The table lists the band gap and mean nearest-neighbour distance of 8 sheets that contain iodine, calculated with PBEsol in GPAW 26.7.0.

| crystal | band gap (eV) | mean nearest-neighbour distance (Å) |
|---|---|---|
| Y4C4I3Br | 0.00 | 2.2197 |
| FeCoPI | 0.00 | 2.2397 |
| Co2AsI | 0.00 | 2.3270 |
| RhIr3As4I4 | 0.00 | 2.5367 |
| FeNi3I4Br4 | 0.00 | 2.5887 |
| FeNiI2Br2 | 0.00 | 2.5974 |
| BiSbI5Br | 2.30 | 2.9492 |
| LaLuGeI2 | 0.21 | 3.0137 |

The band gap and the mean nearest-neighbour distance broadly move together: crystals with a larger band gap generally have a larger mean nearest-neighbour distance. BiSbI5Br and LaLuGeI2 run against this: BiSbI5Br has the larger band gap (2.30 eV against 0.21 eV), yet its mean nearest-neighbour distance is smaller, 2.9492 Å against 3.0137 Å. The mean nearest-neighbour distance of LaLuGeI2 is the largest in the table, at 3.0137 Å, and that of Y4C4I3Br the smallest, at 2.2197 Å.